### Results for crystals of space group Pm: volume per atom and density

We calculate volume per atom and density for 10 crystals of space group Pm with r2SCAN, running VASP, and list the results below.

```
crystal        volume per atom (Å³)  density (g/cm³)
Al2InP2N                      18.25            3.712
Mg3Zn2CdTe6                   32.22            4.645
MgZn3Te2Se2                   26.56            4.951
Si2Ge11Sn3                    24.64            5.102
Sc3Ga2In2AsN8                 13.75            5.214
ZrHfTi2Si8                    15.40            5.301
CoNi3Si4                      11.80            6.111
Ni3Si2Ge                      11.90            7.090
PdPtSi2                       14.96            9.927
HfTaC2                        11.72           13.578
```

We see a general tendency for a higher density to go with a smaller volume per atom. Not every pair follows the pattern. For MgZn3Te2Se2 and Al2InP2N, the densities are 4.951 g/cm³ and 3.712 g/cm³, so MgZn3Te2Se2 has the higher density, yet the volumes per atom are 26.56 Å³ and 18.25 Å³, and the volume per atom of MgZn3Te2Se2 is the larger one. Although the atoms of MgZn3Te2Se2 take up more room than those of Al2InP2N, MgZn3Te2Se2 has the higher density. The reason is the mean atomic mass: 79.20 u for MgZn3Te2Se2 against 40.79 u for Al2InP2N. Density is that mass divided by the volume per atom. Mg3Zn2CdTe6 has the largest volume per atom in the table, at 32.22 Å³, and HfTaC2 the smallest, at 11.72 Å³.